Crystals of three elements: minimum optical phonon frequency, density and maximum zone-centre phonon frequency without LO shift

The table lists the minimum optical phonon frequency, density and maximum zone-centre phonon frequency without LO shift of 7 crystals of three elements, calculated with MACE-MPA-0 in MACE 0.3.16.

| crystal | min. optical phonon at Γ (cm⁻¹) | density (g/cm³) | max. phonon at Γ, no LO shift (cm⁻¹) |
|---|---|---|---|
| CoSiGe (P6_3/mmc) | -171 | 6.061 | 329 |
| NiAgIr6 (P-6m2) | 68 | 19.073 | 205 |
| Ta2CuAu (Pmmm) | 78 | 15.898 | 178 |
| HfNbC2 (P4/mmm) | 158 | 10.239 | 589 |
| HfRuSi (half-Heusler) | 130 | 9.323 | 246 |
| Ga3As2P (Cm) | 70 | 4.764 | 335 |
| Ti3Si3N8 (P-6) | -159 | 3.332 | 733 |

Of the crystals listed, NiAgIr6 has the highest density (19.073 g/cm³) and Ti3Si3N8 the lowest (3.332 g/cm³). Crystals with a higher maximum zone-centre phonon frequency without LO shift generally have a lower density. Although HfNbC2 has a higher maximum zone-centre phonon frequency without LO shift than CoSiGe (589 cm⁻¹ and 329 cm⁻¹), its density of 10.239 g/cm³ is higher than the 6.061 g/cm³ of CoSiGe. For the 3 crystals that contain silicon, the density averages 6.239 g/cm³. The remaining crystals average 12.494 g/cm³. In the table of phonon frequencies, negative values denote imaginary frequencies. An imaginary frequency indicates that the structure is not stable in this form.